Table: shear modulus, mean nearest-neighbour distance, elastic constant C12 and elastic constant C13 of crystals of three elements

You'll find 10 crystals of three elements listed below together with their shear modulus, mean nearest-neighbour distance, elastic constant C12 and elastic constant C13, each calculated with PET-OMat-S using UPET 0.3.1.

| crystal | structure | shear modulus (GPa) | mean nearest-neighbour distance (Å) | C12 (GPa) | C13 (GPa) |
|---|---|---|---|---|---|
| CaMnPb2 | I4/mmm | 8.1 | 3.09 | 29.6 | 19.86 |
| AgAu2Sn | P4/mmm | 16.2 | 2.88 | 83.2 | 80.91 |
| Mn2FeTe3 | R32 | 24.9 | 2.77 | 24.4 | 15.82 |
| MnCoPt6 | P4mm | 74.9 | 2.75 | 171.0 | 168.02 |
| In5As3P2 | R3m | 28.1 | 2.62 | 32.6 | 27.01 |
| Ga2InAs3 | P3m1 | 31.3 | 2.52 | 33.1 | 27.30 |
| Ni2Cu2Rh | I4/mmm | 64.4 | 2.50 | 123.1 | 159.95 |
| Zr2NbC | P6_3/mmc | 25.3 | 2.50 | 162.9 | 76.26 |
| Mn2Co3Ni2 | I4mm | 95.5 | 2.47 | -26.4 | 58.18 |
| TaSi2C3 | I-4m2 | 75.5 | 1.94 | 63.6 | 143.10 |

There is a general tendency for the mean nearest-neighbour distance to be smaller where the shear modulus is higher. The trend breaks down for MnCoPt6 and Zr2NbC. Although MnCoPt6 has the higher shear modulus of the two (74.9 GPa and 25.3 GPa), its mean nearest-neighbour distance is larger than that of Zr2NbC (2.75 Å and 2.50 Å). The mean nearest-neighbour distance ranges from 1.94 Å for TaSi2C3 up to 3.09 Å for CaMnPb2.